Lattice parameter c, net spin moment per atom and volume per atom for a set of crystals of space group I422 that contain tin

For 7 crystals of space group I422 that contain tin, the lattice parameter c, net spin moment per atom and volume per atom were calculated with PBE using VASP. The results are given below. No calculation is involved in the mean atomic mass, which is determined by the formula.

| crystal | mean atomic mass (u) | c (Å) | net moment per atom (μB) | volume per atom (Å³) |
|---|---|---|---|---|
| V10NiSnSb4 | 73.4 | 4.980 | 0.00 | 15.9 |
| Zr10MnSnAs4 | 86.6 | 5.494 | 0.12 | 19.9 |
| Zr10NiSnAs4 | 86.8 | 5.455 | 0.00 | 19.7 |
| MnFeSn4 | 97.6 | 5.383 | 0.66 | 19.6 |
| MnCoSn4 | 98.1 | 5.420 | 0.51 | 19.5 |
| Zr10NiSnSb4 | 98.5 | 5.540 | 0.00 | 21.6 |
| MnRuSn4 | 105.1 | 5.484 | 0.49 | 20.1 |

Zr10NiSnSb4 shows the largest lattice parameter c, 5.540 Å, while V10NiSnSb4 shows the smallest lattice parameter c, 4.980 Å. Where the lattice parameter c is larger, the volume per atom is usually larger as well. The tendency does not hold for Zr10MnSnAs4 and MnRuSn4. The lattice parameter c of Zr10MnSnAs4 is larger, 5.494 Å against 5.484 Å, but its volume per atom, 19.9 Å³, is smaller than that of MnRuSn4, 20.1 Å³. Crystals that contain zirconium, 3 in number, average a lattice parameter c of 5.496 Å. The rest average 5.317 Å.

PBE tends to overestimate volumes slightly. The densities are accordingly expected to be slightly too low.